Table of Young's modulus and lattice parameter a for crystals of space group P4mm that contain chlorine

I calculated the Young's modulus and lattice parameter a of 6 crystals of space group P4mm that contain chlorine with PBEsol, using VASP 6.6.1, and put the results in the table below.

```
crystal     Young's modulus (GPa)   a (Å)
CsTlICl                        11  4.8374
CsRbICl                        12  4.9904
CsKHCl                         16  4.3632
Cs2LiAgCl4                     18  4.9097
CsSrBrCl2                      22  5.6070
Sr2H2BrCl                      57  4.1124
```

Of all the entries, CsSrBrCl2 comes out with the largest lattice parameter a (5.6070 Å), while the smallest lattice parameter a belongs to Sr2H2BrCl (4.1124 Å). For these entries the lattice parameter a and the Young's modulus look unrelated, at least without a clear trend one way or the other.